The table below lists the calculated maximum shift of a host atom, outward shift of the neighbours and density of states near the Fermi level of 16 point defects in crystals that contain germanium. All values were obtained with PBEsol in GPAW.

\begin{tabular}{lrrrrr}
\hline
crystal & crystal structure & defect & max. shift of a host atom (Å) & mean outward shift of neighbours (Å) & DOS within 0.4 eV of the Fermi level (states/eV per atom) \\
\hline
Si2GeC & Pm & C vacancy (site 1 of 3), cell of 23 atoms & 0.48 & -0.206 & 0.2 \\
Li2CdGe & Heusler & Li vacancy, cell of 31 atoms & 0.38 & -0.208 & 0.3 \\
Ge3Sn & R3m & Ge vacancy (next to 3 Ge and 1 Sn), cell of 27 atoms & 2.08 & -0.507 & 0.3 \\
BaAlGe & P-6m2 & Ba vacancy, cell of 23 atoms & 0.07 & 0.024 & 0.5 \\
Ti4Si3Ge & Fmmm & Si vacancy (next to 2 Ge, 2 Si and 8 Ti), cell of 31 atoms & 0.06 & -0.023 & 0.7 \\
Si3Ge4Sn & P3m1 & Si vacancy (site 1 of 3), cell of 31 atoms & 0.55 & -0.143 & 0.2 \\
MnAlGe & P4/nmm & Ge vacancy, cell of 23 atoms & 0.22 & -0.087 & 0.5 \\
WSiGe & I4mm & Ge-on-Si antisite, cell of 27 atoms & 0.02 & 0.018 & 0.2 \\
ZrGeSb & P4/nmm & Ge vacancy, cell of 23 atoms & 0.04 & -0.005 & 0.4 \\
Si4GeSn3 & R3m & Sn-on-Si antisite (site 4 of 4), cell of 32 atoms & 0.20 & 0.137 & 0.1 \\
SiGe5C2 & P3m1 & Ge vacancy (next to 3 Ge and 1 Si), cell of 31 atoms & 0.52 & -0.427 & 0.2 \\
HfGe2 & Cmcm & Ge vacancy (8-fold site), cell of 29 atoms & 0.19 & -0.066 & 0.3 \\
SiGe2C & P-4m2 & Ge-on-Si antisite, cell of 32 atoms & 0.03 & 0.031 & 0.1 \\
Si14GeC & P3m1 & Si vacancy (site 2 of 14), cell of 47 atoms & 0.67 & -0.411 & 0.1 \\
Ge5C & P3m1 & C vacancy, cell of 23 atoms & 1.28 & -0.207 & 0.2 \\
W2MoSi5Ge & Cm & Mo-on-W antisite (next to 3 Ge and 7 Si), cell of 27 atoms & 0.01 & -0.002 & 0.1 \\
\hline
\end{tabular}

The outward shift of the neighbours ranges from -0.507 Å for the Ge vacancy in Ge3Sn to 0.137 Å for the Sn-on-Si antisite in Si4GeSn3. Broadly speaking, outward shift of the neighbours and maximum shift of a host atom move in opposite directions in this table. One departure from the rule concerns the Sn-on-Si antisite in Si4GeSn3 and the Ge vacancy in ZrGeSb. Although the Sn-on-Si antisite in Si4GeSn3 has the larger outward shift of the neighbours (0.137 Å, compared with -0.005 Å), its maximum shift of a host atom of 0.20 Å is larger than the 0.04 Å of the Ge vacancy in ZrGeSb. The comparison of the Si vacancy in Si3Ge4Sn with the Li vacancy in Li2CdGe yields a further exception. Here the Si vacancy in Si3Ge4Sn shows the larger outward shift of the neighbours, -0.143 Å against -0.208 Å for the Li vacancy in Li2CdGe, and still its maximum shift of a host atom is larger, namely 0.55 Å rather than 0.38 Å.